# Calculated defect formation energy, gap between filled and empty levels and maximum shift of a host atom of point defects in crystals that contain selenium

This table collects the defect formation energy, gap between filled and empty levels and maximum shift of a host atom of 16 point defects in crystals that contain selenium. The values come from PBE calculations carried out in GPAW.

| crystal | crystal structure | defect | defect formation energy (eV) | gap between filled and empty levels (eV) | max. shift of a host atom (Å) |
|---|---|---|---|---|---|
| Pb2SeS | R-3m | Se-on-Pb antisite, cell of 28 atoms | 2.2 | 0.49 | 0.156 |
| Zn3SeS2 | Cm | Zn interstitial, +1.2% biaxial strain in the (11-20) plane, cell of 25 atoms | 2.9 | 0.05 | 0.213 |
| ZnCd5Se5S | Pm | Se vacancy (site 4 of 5), cell of 23 atoms | 2.7 | 0.80 | 0.718 |
| Li2Se | antifluorite | Se vacancy, cell of 47 atoms | 4.5 | 1.25 | 0.026 |
| Ga2TeSe | – | Se vacancy, sheet, cell of 35 atoms | 3.1 | 0.50 | 0.210 |
| WSeS | – | S-on-Se antisite, sheet, cell of 36 atoms | -0.5 | 1.68 | 0.049 |
| CdPbSeS | R3m | Se-on-S antisite, cell of 28 atoms | 0.0 | 0.60 | 0.076 |
| Ga2Se2S | P1 | S-on-Se antisite (site 3 of 4), cell of 30 atoms | -0.1 | 1.14 | 0.057 |
| Pt2TeSe3 | – | Te-on-Pt antisite (next to 3 Se and 3 Te), sheet, cell of 24 atoms | 1.5 | 0.25 | 0.382 |
| SnPbTeSe | R3m | Sn vacancy, cell of 27 atoms | 1.3 | 0.00 | 0.168 |
| GaSe | – | Ga-on-Se antisite, sheet, cell of 36 atoms | 1.8 | 0.00 | 0.191 |
| Y2SeO2 | P-3m1 | O vacancy, cell of 29 atoms | 6.2 | 0.73 | 0.079 |
| HfSn2Se2S4 | – | Sn vacancy (next to 3 S and 3 Se), sheet, cell of 26 atoms | 2.3 | 0.49 | 2.341 |
| BaAg2Se2 | I4/mmm | Ag interstitial, cell of 26 atoms | 2.0 | 0.00 | 2.279 |
| CsAuSe | Cmcm | Cs-on-Au antisite, cell of 24 atoms | -0.2 | 1.65 | 0.738 |
| Pb3Te2Se | P-3m1 | Pb vacancy (next to 3 Se and 3 Te), cell of 23 atoms | 2.0 | 0.00 | 0.210 |

The highest defect formation energy in the table belongs to the O vacancy in Y2SeO2 (6.2 eV), the lowest to the S-on-Se antisite in WSeS (-0.5 eV). Sorting by defect formation energy gives no consistent order in gap between filled and empty levels. All defects are taken as neutral, and their energies are for atoms exchanged with the pure elements.